## Formation energy, maximum atomic spin moment and volume per atom for crystals that contain gallium

Below are formation energy, maximum atomic spin moment and volume per atom for 13 crystals that contain gallium. The values were computed with PBE, using VASP. Mean atomic mass is fixed by the formula and is not a calculated quantity.

| crystal | structure | formation energy (eV/atom) | mean atomic mass (u) | max. spin moment of an atom (μB) | volume per atom (Å³) |
|---|---|---|---|---|---|
| LaGaNi | P2_1/c | −0.59 | 89.11 | 0.0 | 20.9 |
| Ti2V3Ga3 | P6_3/mcm | −0.15 | 57.22 | 0.3 | 15.2 |
| MnGaCo2C | P4/mmm | −0.10 | 50.91 | 1.5 | 10.7 |
| Mn2GaFeC | P4/mmm | −0.14 | 49.49 | 1.5 | 10.9 |
| CaGa3Co10C | Fmm2 | −0.12 | 56.71 | 1.8 | 12.7 |
| Zr6Ga16Fe7 | I4/mmm | −0.35 | 70.82 | 1.8 | 15.7 |
| Mg2MnGa3 | Cmcm | −0.17 | 52.12 | 2.3 | 16.9 |
| Cr5Al2Ga11 | Amm2 | −0.01 | 60.05 | 2.4 | 14.8 |
| Cr6Ga16Co7 | Fm-3m | −0.13 | 63.45 | 2.6 | 13.8 |
| Zr4CrGa3 | I4/mcm | −0.42 | 78.26 | 2.7 | 18.8 |
| Cr3Ga4Pt9 | P4/mmm | −0.41 | 136.91 | 3.1 | 15.0 |
| Mn2GaAg4Si | R-3m | 0.18 | 79.90 | 3.9 | 16.4 |
| EuGa4 | I4/mmm | −0.45 | 86.17 | 6.6 | 20.8 |

The formation energy of Mn2GaAg4Si, 0.18 eV/atom, is the highest in the table. That of LaGaNi, −0.59 eV/atom, is the lowest. In most cases, the higher the formation energy, the smaller the volume per atom. The tendency does not hold for Mn2GaAg4Si and Mn2GaFeC. Although the formation energy of Mn2GaAg4Si (0.18 eV/atom) is higher than that of Mn2GaFeC (−0.14 eV/atom), its volume per atom (16.4 Å³) is larger than that of Mn2GaFeC (10.9 Å³). Of the crystals listed, 4 contain manganese. Their mean formation energy is −0.06 eV/atom, against −0.29 eV/atom for the others.

With PBE, calculated volumes are usually slightly too large and densities correspondingly slightly too low.